For 12 sheets that contain iodine, the table reports minimum direct gap and electron affinity. All entries come from r2SCAN+D3(BJ) calculations run in GPAW.

| crystal | form | minimum direct gap (eV) | electron affinity (eV) |
|---|---|---|---|
| LiAuI4 | 2 layers | 0.936 | 5.5 |
| HgI2 | 2 layers | 1.909 | 4.4 |
| BiSbI6 | 3 layers | 2.308 | 4.0 |
| CuI | turned 180°, I over a hollow | 2.332 | 2.6 |
| BiIO | single layer | 2.355 | 4.6 |
| PbI2 | 4 layers | 2.697 | 3.8 |
| MgZnI4 | 2 layers | 2.732 | 4.1 |
| GeI2 | single layer | 2.796 | 3.6 |
| BiI3 | single layer | 3.056 | 3.8 |
| CdI2 | single layer | 3.136 | 3.7 |
| ZnI2 | single layer | 3.449 | 3.0 |
| MgI2 | 2 layers | 4.718 | 2.4 |

Crystals with a larger electron affinity mostly have a smaller minimum direct gap, though there are exceptions. Consider BiI3 and CuI. Although the electron affinity of BiI3 is larger (3.8 eV against 2.6 eV), its minimum direct gap is larger: 3.056 eV against 2.332 eV. LiAuI4 has the largest electron affinity in the table, at 5.5 eV, and MgI2 the smallest, at 2.4 eV.